**Films that contain bromine and their band gap, ionisation energy and electron affinity**

Listed here are 12 films that contain bromine together with their band gap, ionisation energy and electron affinity. The calculations used HSE06@PBE as implemented in GPAW. Before these calculations, all structures had been relaxed with PBEsol.

```
crystal          crystal structure                               film  band gap (eV)  ionisation energy (eV)  electron affinity (eV)
LiBr(001)                rock salt                              8.1 Å            6.0                     7.4                     1.4
SrBrF(100)                  P4/nmm                              8.4 Å            5.4                     6.8                     1.4
CsKBr2(11-20)                P-3m1                              4.7 Å            5.4                     7.0                     1.6
CsSrBr3(001)                  Pnma                              8.1 Å            5.3                     7.2                     1.9
KBrO4(001)                  I4_1/a                             13.0 Å            5.2                     9.0                     3.8
NaBr(110)                rock salt                              4.2 Å            5.0                     7.1                     2.1
CsBrF6(11-20)                  R-3                              4.0 Å            5.0                     9.0                     4.0
Cs2NaBr3(11-20)              P-3m1                              7.1 Å            4.7                     6.2                     1.4
Rb3I2Br(110)                P4/mmm                             12.1 Å            4.3                     5.8                     1.4
AgBi2S3Br(010)              P2_1/m                              4.0 Å            2.4                     6.0                     3.7
Si3Br(0001)                      –  10 Å, H-capped, Br at the surface            1.3                     5.5                     4.1
In2PBr(100)                 Pmn2_1                              6.2 Å            0.6                     4.9                     4.3
```

On the whole, band gap follows ionisation energy: where the ionisation energy is higher, the band gap tends to be larger. Compare CsBrF6(11-20) with SrBrF(100). CsBrF6(11-20) has the higher ionisation energy, 9.0 eV against 6.8 eV, and still its band gap of 5.0 eV is smaller than the 5.4 eV of SrBrF(100). Another case runs against the tendency. The ionisation energy of KBrO4(001) (9.0 eV) is higher than that of CsKBr2(11-20) (7.0 eV), whereas the band gap of KBrO4(001) (5.2 eV) is smaller than the band gap of CsKBr2(11-20) (5.4 eV).